**Crystals of space group P-3m1: mean nearest-neighbour distance, band gap and density**

Here are the mean nearest-neighbour distance, band gap and density of 7 crystals of space group P-3m1, as obtained from WC calculations with GPAW. The mean atomic mass follows from the formula alone and was not computed.

| crystal | mean atomic mass (u) | mean nearest-neighbour distance (Å) | band gap (eV) | density (g/cm³) |
|---|---|---|---|---|
| CaMg2Sb2 | 66.4 | 2.9154 | 0.724 | 3.97 |
| Sc3C2Br | 39.8 | 2.3609 | 0.448 | 4.31 |
| Sc3C2Cl | 32.4 | 2.3296 | 0.394 | 3.69 |
| Sc3C2F | 29.6 | 2.2615 | 0.345 | 3.83 |
| Sc3C2I | 47.6 | 2.4106 | 0.162 | 4.79 |
| Sn3Te2Se | 115.1 | 3.0630 | 0.000 | 6.51 |
| CuAgSb2 | 103.7 | 2.7022 | 0.000 | 8.19 |

The density and the band gap tend to move in opposite directions in this table. CaMg2Sb2 and Sc3C2Cl go against this: the density of CaMg2Sb2 is higher (3.97 g/cm³ against 3.69 g/cm³), yet its band gap is larger (0.724 eV against 0.394 eV). For Sc3C2F 0.345 eV, Sc3C2Cl 0.394 eV, Sc3C2Br 0.448 eV, Sc3C2I 0.162 eV, where only one element moves down the group, the band gap goes up at some steps and down at others.